## Films that contain tin: work function and density of states near the Fermi level

For 12 films that contain tin, the work function and density of states near the Fermi level were calculated with PBE, using VASP. The results are collected in the table that follows.

```
crystal           crystal structure                     film  work function (eV)  DOS within 0.2 eV of the Fermi level (states/eV per atom)
MnSn2Te6(001)                     –   8 Å, Sn at the surface                4.94                                                        0.5
Cu2Au2SiSn3(010)                  –  11 Å, Si at the surface                4.70                                                        0.5
NiRuSiSn(100)                Pmn2_1                    5.5 Å                4.41                                                        0.6
Pt4Si2GeSn(010)                   –  12 Å, Sn at the surface                4.40                                                        0.4
W2Si2GeSn(110)                    –   9 Å, Sn at the surface                4.40                                                        0.7
CuAuSn2(010)                   Imm2                    5.3 Å                4.35                                                        0.6
Ni3Au2Sn2(001)                 C2/m                    5.0 Å                4.34                                                        0.7
Ge2Sn(10-11)                  P-3m1          7.0 Å, H-capped                4.28                                                        0.0
AgPdSn2(010)                      –   8 Å, Ag at the surface                4.25                                                        0.4
SnP(001)                  rock salt                   22.4 Å                4.25                                                        0.4
Cu2Au2Sn3Pb(010)                  –  11 Å, Pb at the surface                4.09                                                        0.5
VSn2(010)                      Fddd                    9.5 Å                4.02                                                        0.8
```

In this table, the work function and the density of states near the Fermi level show no clear relation to each other. Although their work functions are almost equal (4.28 eV for Ge2Sn(10-11), 4.25 eV for SnP(001)), the two differ markedly in density of states near the Fermi level, at 0.0 states/eV per atom and 0.4 states/eV per atom. Of all the entries, MnSn2Te6(001) shows the largest work function and VSn2(010) the smallest: 4.94 eV against 4.02 eV.